Sheets that contain selenium: ionisation energy and electron affinity

I calculated the ionisation energy and electron affinity of 10 sheets that contain selenium with HSE06, using VASP, and put the results in the table below. I took the crystal structures from an earlier relaxation with PBEsol and did not relax them again.

| crystal | ionisation energy (eV) | electron affinity (eV) |
|---|---|---|
| TiPtSe2S2 | 5.66 | 4.87 |
| Pt3Te2Se4 | 5.72 | 4.09 |
| SnSeS | 6.66 | 4.96 |
| GaIn3Te2Se2 | 6.07 | 4.04 |
| ScBiTeSe2 | 6.23 | 4.84 |
| Sn4TeSe4S3 | 6.43 | 5.07 |
| Ti2SeS3 | 6.70 | 5.48 |
| Hf2SnSe3S3 | 6.45 | 5.18 |
| Zr2Sn2SeS7 | 7.08 | 6.05 |
| ZrSnSe3S | 6.54 | 6.09 |

I get the highest ionisation energy for Zr2Sn2SeS7, 7.08 eV, and the lowest ionisation energy for TiPtSe2S2, 5.66 eV. In general, the ionisation energy and the electron affinity go up together here. Where the ionisation energy is higher, the electron affinity tends to be larger too. I'd point to SnSeS and Hf2SnSe3S3 as one exception. The ionisation energy is 6.66 eV for SnSeS and 6.45 eV for Hf2SnSe3S3, while the electron affinity is 4.96 eV for SnSeS and 5.18 eV for Hf2SnSe3S3, so the electron affinity of SnSeS is smaller despite its higher ionisation energy. Averaged over the 5 crystals that contain tin, the ionisation energy is 6.63 eV. For the rest it is 6.08 eV.